## A computational survey of density and mean nearest-neighbour distance in crystals of three elements

The table below summarises the density and mean nearest-neighbour distance of 21 crystals of three elements. All values were obtained from B1WC calculations performed in VASP.

| crystal | structure | density (g/cm³) | mean nearest-neighbour distance (Å) |
|---|---|---|---|
| Sn2TeS3 | R-3m | 5.1 | 2.62 |
| ZnCdO2 | Cm | 6.4 | 2.01 |
| TiZnN2 | P3m1 | 5.7 | 1.97 |
| BaTiO3 | R-3 | 5.6 | 2.04 |
| ScInN2 | P-4m2 | 5.3 | 2.10 |
| MgTiN2 | R-3m | 4.4 | 2.09 |
| MgZrN2 | R-3m | 5.3 | 2.22 |
| GeSnTe2 | Pm | 6.4 | 2.88 |
| ZnSnO3 | R3c | 6.9 | 2.00 |
| TlCuSe2 | I-42d | 7.1 | 2.46 |
| ZrZnN2 | P3m1 | 6.4 | 2.03 |
| AlCuS2 | Pmn2_1 | 3.5 | 2.21 |
| AlCuTe2 | Pmn2_1 | 5.3 | 2.55 |
| CdSnO3 | R3c | 7.6 | 2.07 |
| MgHfN2 | R-3m | 8.7 | 2.20 |
| Zn2CdO3 | Cmc2_1 | 6.2 | 2.00 |
| MnCdTe2 | P-4m2 | 5.4 | 2.75 |
| BaSnO3 | cubic perovskite | 7.3 | 2.22 |
| ZnCd5O6 | P31m | 6.6 | 2.09 |
| AlGaO3 | R3c | 5.4 | 1.87 |
| Sr3SiO | Imma | 4.1 | 2.64 |

Within this set, the density shows no evident dependence on the mean nearest-neighbour distance. The mean nearest-neighbour distance of AlCuS2 (2.21 Å) is very close to that of MgHfN2 (2.20 Å), whereas their densities are distinctly different, at 3.5 g/cm³ and 8.7 g/cm³ respectively. Across the table, the density spans from 3.5 g/cm³ in AlCuS2 up to 8.7 g/cm³ in MgHfN2.